### Table of formation energy and mean nearest-neighbour distance for crystals that contain ruthenium

The formation energy and mean nearest-neighbour distance given here for 12 crystals that contain ruthenium are results of RPBE calculations carried out with the unnamed plane-wave code. Values of the mean atomic mass derive from the formula rather than from the calculations.

| crystal | structure | mean atomic mass (u) | formation energy (eV/atom) | mean nearest-neighbour distance (Å) |
|---|---|---|---|---|
| NiAg2Ru | P4/mmm | 94 | 0.4780 | 2.74 |
| IrRu11 | Pmm2 | 109 | −0.0213 | 2.67 |
| NiPt2Ru | P4/mmm | 137 | 0.1133 | 2.66 |
| RhRu11 | Pmm2 | 101 | −0.0038 | 2.66 |
| PtRu11 | Pmm2 | 109 | 0.0043 | 2.66 |
| Ti2NiRu | P4/mmm | 64 | −0.5337 | 2.65 |
| NiRu11 | Pmm2 | 98 | 0.0291 | 2.65 |
| Ni2Ir3Ru | P3m1 | 133 | 0.0411 | 2.60 |
| Al2NiRu | P4/mmm | 53 | −0.6831 | 2.58 |
| RuSi2 | fluorite | 52 | −0.2170 | 2.47 |
| Ni3RuSi8 | Pm-3m | 42 | −0.3404 | 2.38 |
| NiRu3Si8 | Pm-3m | 49 | −0.2782 | 2.37 |

Crystals with a higher mean atomic mass tend to have a larger mean nearest-neighbour distance as well. This does not hold for Ni2Ir3Ru and NiAg2Ru. The mean atomic mass of Ni2Ir3Ru is higher, 133 u against 94 u, while its mean nearest-neighbour distance is smaller, 2.60 Å against 2.74 Å. A mean nearest-neighbour distance of 2.74 Å is calculated for NiAg2Ru, the largest value in the table. The smallest, 2.37 Å, belongs to NiRu3Si8.